## Computed mean nearest-neighbour distance, bulk modulus, formation energy and shear modulus of crystals that contain oxygen

The following table holds the mean nearest-neighbour distance, bulk modulus, formation energy and shear modulus of 19 crystals that contain oxygen. All values come from calculations with SevenNet-0 in SevenNet.

<table>
<tr><th>crystal</th><th>mean nearest-neighbour distance (Å)</th><th>bulk modulus (GPa)</th><th>formation energy (eV/atom)</th><th>shear modulus (GPa)</th></tr>
<tr><td>TaNbAg2O6 (C2)</td><td>2.0103</td><td>56.9</td><td>−1.922</td><td>16</td></tr>
<tr><td>Mg2Cu3O5 (Imm2)</td><td>1.9739</td><td>75.6</td><td>−1.296</td><td>18</td></tr>
<tr><td>Ca2AuBrO2 (R-3m)</td><td>2.3172</td><td>57.6</td><td>−2.084</td><td>21</td></tr>
<tr><td>Tl2O3 (R-3c)</td><td>2.2476</td><td>106.6</td><td>−0.683</td><td>30</td></tr>
<tr><td>Zn4CuO5 (I-4m2)</td><td>1.9947</td><td>130.9</td><td>−1.247</td><td>30</td></tr>
<tr><td>Ce2AsO2 (I4/mmm)</td><td>2.5174</td><td>82.4</td><td>−2.716</td><td>31</td></tr>
<tr><td>ScInCu2O4 (P2/m)</td><td>1.9263</td><td>129.8</td><td>−1.788</td><td>32</td></tr>
<tr><td>MgZn3Cd2O6 (P31m)</td><td>2.0242</td><td>114.3</td><td>−1.501</td><td>32</td></tr>
<tr><td>YNbO4 (P-1)</td><td>1.9996</td><td>106.5</td><td>−3.090</td><td>33</td></tr>
<tr><td>Li3AlGa2SO5 (P1)</td><td>1.9948</td><td>108.4</td><td>−1.949</td><td>41</td></tr>
<tr><td>Zn2SiO4 (Pbam)</td><td>1.8722</td><td>153.3</td><td>−1.877</td><td>53</td></tr>
<tr><td>Mg3Sc2Al3InO12 (Cm)</td><td>1.9507</td><td>155.2</td><td>−2.893</td><td>64</td></tr>
<tr><td>NaLaSn2O6 (P4/mmm)</td><td>2.1971</td><td>136.5</td><td>−2.101</td><td>67</td></tr>
<tr><td>Y3NbO7 (Cmcm)</td><td>2.1126</td><td>133.4</td><td>−3.300</td><td>70</td></tr>
<tr><td>BaSrZrTiO6 (Pmm2)</td><td>2.1252</td><td>125.3</td><td>−3.200</td><td>71</td></tr>
<tr><td>Ba2Sn3PbO9 (P4/mmm)</td><td>2.2500</td><td>139.9</td><td>−1.950</td><td>79</td></tr>
<tr><td>BaSrHfTiO6 (Pmmm)</td><td>2.1834</td><td>164.9</td><td>−3.270</td><td>95</td></tr>
<tr><td>Al4SiO8 (C2/m)</td><td>1.7799</td><td>177.1</td><td>−2.945</td><td>98</td></tr>
<tr><td>Hf4C3O (R-3m)</td><td>2.2552</td><td>226.2</td><td>−1.431</td><td>108</td></tr>
</table>

Sorting by bulk modulus, we find that the shear modulus mostly rises along with it. Zn4CuO5 departs from this tendency. Its bulk modulus is higher than that of YNbO4 (130.9 GPa against 106.5 GPa), but its shear modulus is lower (30 GPa against 33 GPa). Hf4C3O has the highest shear modulus in the table (108 GPa), and TaNbAg2O6 has the lowest shear modulus (16 GPa).